# Electron affinity, band gap and energy above the bulk across sheets that contain sulfur

Below are 13 sheets that contain sulfur. For each one, the table shows the electron affinity, band gap and energy above the bulk that come out of our r2SCAN+D3(BJ) calculations in VASP 6.6.1.

| crystal | form | electron affinity (eV) | band gap (eV) | energy above the bulk (J/m²) |
|---|---|---|---|---|
| ZnPS3 | single layer | 3.5 | 2.8 | 0.30 |
| Ga2SeS | single layer | 3.5 | 2.7 | 0.26 |
| GaInS3 | single layer | 4.4 | 2.7 | 0.28 |
| SiS2 | 4 layers | 3.9 | 2.0 | 0.31 |
| ZrHfS4 | single layer | 5.2 | 1.5 | 0.33 |
| HfS2 | 4 layers | 5.1 | 1.5 | 0.35 |
| Zr3Hf2S10 | 2 layers | 5.3 | 1.5 | 0.35 |
| Au2SO4 | 4 layers | 4.3 | 1.4 | 0.36 |
| WMoS4 | 2 layers | 4.2 | 1.3 | 0.47 |
| Zr3Se2S4 | 2 layers | 5.3 | 1.2 | 0.34 |
| Bi2S3 | 2 layers | 5.2 | 1.1 | 0.31 |
| ZrHf2TiS8 | 3 layers | 5.6 | 0.9 | 0.37 |
| HfSn2Se5S | single layer | 5.5 | 0.7 | 0.29 |

When the electron affinity goes up, the band gap mostly goes down. One exception shows up with ZrHfS4 and WMoS4: ZrHfS4 has the larger electron affinity (5.2 eV against 4.2 eV), and still its band gap is larger, 1.5 eV against 1.3 eV. Another pair that doesn't fit is HfS2 and Au2SO4. If you put their numbers side by side, the electron affinity is 5.1 eV for HfS2 and 4.3 eV for Au2SO4, so HfS2 has the larger electron affinity. The band gap, though, is 1.5 eV for HfS2 and 1.4 eV for Au2SO4, which makes it larger for HfS2. Group the 5 crystals that contain hafnium together, and their mean electron affinity comes to 5.3 eV. The rest come to 4.3 eV.